Using GPAW with PBEsol, I calculated the formation energy and minimum optical phonon frequency of 17 crystals that contain tellurium, and these are the values.

```
crystal,structure,formation energy (eV/atom),min. optical phonon at Γ (cm⁻¹)
In2TeC,R3m,0.50,55.0
HgPbTe2,P4/mmm,-0.18,16.5
GaInTe2,I4/mcm,-0.19,-44.6
GeSnTeSe,P4mm,-0.25,35.6
CdHg2Te2S,Imm2,-0.26,16.1
HgPb2TeS2,P3m1,-0.30,27.9
SnPbTe2,R-3m,-0.32,29.4
CdPb3Te3Se,Pmmm,-0.36,-35.9
ZrMoTe8,P422,-0.37,64.9
GaInTeS,Pmn2_1,-0.38,42.5
Sn3TeSe2,P-3m1,-0.39,35.9
SnPb2TeSe2,Imm2,-0.43,-50.2
NaInTe2,R-3m,-0.51,59.3
MgZnTe2,P-4m2,-0.59,50.7
MgCdTeSe,P4/mmm,-0.66,-29.0
KLiHgTe2,I-4m2,-0.74,49.2
BaHfTe3,Pnma,-1.15,-40.9
```

ZrMoTe8 has the highest minimum optical phonon frequency in the table (64.9 cm⁻¹), and SnPb2TeSe2 has the lowest minimum optical phonon frequency (-50.2 cm⁻¹). I find no clear link between the formation energy and the minimum optical phonon frequency in this set. Split by whether they contain cadmium, the crystals give mean minimum optical phonon frequencies of -16.3 cm⁻¹ (the 3 that do) and 23.7 cm⁻¹ (the rest).

Where the table gives a negative phonon frequency, the frequency is in fact imaginary, which tells me the structure is not stable in this form.